This table collects 9 point defects in crystals that contain phosphorus together with their maximum gap near the Fermi level and substitution energy. The values come from calculations with PBE, run in SIESTA 5.4.2.

```
crystal    crystal structure                                                               defect  max. gap near the Fermi level (eV)  substitution energy (eV)
Al2PN                    R3m                                           Ga-doped, cell of 52 atoms                               0.341                      0.81
Mg2CdAsP                P3m1                                           In-doped, cell of 30 atoms                               0.523                      0.57
Al5InP6                   Cm                                           Sn-doped, cell of 24 atoms                               1.113                      2.00
Al2AsP                    Pm                                           Te-doped, cell of 24 atoms                               1.197                      1.27
AlP                     Imm2  Te-doped, +0.8% biaxial strain in the (110) plane, cell of 32 atoms                               1.227                      1.48
Ca4P2O                I4/mmm                                            N-doped, cell of 35 atoms                               1.250                      4.56
BPS4                     I-4                                           Hg-doped, cell of 30 atoms                               2.094                      1.77
Li2PdP2O7               Imma                                            N-doped, cell of 24 atoms                               2.730                      3.71
Li3PO4                Pmn2_1                                           As-doped, cell of 32 atoms                               4.874                      4.19
```

Of all the crystals in the table, N-doped Ca4P2O has the highest substitution energy, 4.56 eV, and In-doped Mg2CdAsP has the lowest, 0.57 eV. Crystals with a larger maximum gap near the Fermi level mostly have a higher substitution energy as well. Te-doped AlP and Sn-doped Al5InP6 go against this. With 1.227 eV, Te-doped AlP has the larger maximum gap near the Fermi level (for Sn-doped Al5InP6 it is 1.113 eV), but the substitution energy of Te-doped AlP, 1.48 eV, is lower than that of Sn-doped Al5InP6, 2.00 eV.